### Calculated defect formation energy and maximum gap near the Fermi level of point defects in crystals that contain gallium

This entry collects 12 point defects in crystals that contain gallium. For each one, the defect formation energy and maximum gap near the Fermi level were calculated with PBEsol, and the runs were done in VASP.

| crystal | crystal structure | defect | defect formation energy (eV) | max. gap near the Fermi level (eV) |
|---|---|---|---|---|
| GaBN2 | P3m1 | B-on-Ga antisite, cell of 36 atoms | -1.818 | 3.349 |
| ScAlGa2N4 | P-42m | Sc-on-Al antisite, cell of 32 atoms | -0.234 | 2.505 |
| AlGaAg2Te4 | I-4 | Ag vacancy (site 2 of 2), cell of 31 atoms | 0.665 | 0.802 |
| GaInO3 | R3c | H interstitial, cell of 41 atoms | 1.071 | 1.618 |
| BaCaGa4O8 | Imm2 | H interstitial, cell of 29 atoms | 1.476 | 2.940 |
| GaInP2 | R3m | P-on-In antisite, cell of 28 atoms | 1.668 | 0.605 |
| GaN | wurtzite | O interstitial, cell of 37 atoms | 1.706 | 1.742 |
| Ga3InP4 | P-43m | P-on-In antisite, cell of 32 atoms | 2.210 | 0.578 |
| AlGa2SbP2 | Imm2 | Ga vacancy (next to 4 P), −2.25% biaxial strain in the (001) plane, cell of 29 atoms | 3.033 | 0.654 |
| ZnGa6SiN8 | P-42m | N vacancy (next to 3 Ga and 1 Si), cell of 31 atoms | 4.307 | 1.203 |
| GaAlP2 | P3m1 | Al vacancy (site 3 of 3), cell of 35 atoms | 4.924 | 0.975 |
| GaBO3 | R-3c | Ga vacancy, cell of 39 atoms | 10.238 | 4.235 |

The largest maximum gap near the Fermi level in the table belongs to the Ga vacancy in GaBO3, at 4.235 eV. At the other end, the P-on-In antisite in Ga3InP4 has the smallest maximum gap near the Fermi level, at 0.578 eV. Knowing the maximum gap near the Fermi level of a crystal here tells you little about its defect formation energy, because the two do not track each other in any clear way. A mean maximum gap near the Fermi level of 0.703 eV is found for the 4 crystals that contain phosphorus, against 2.299 eV for the remaining ones.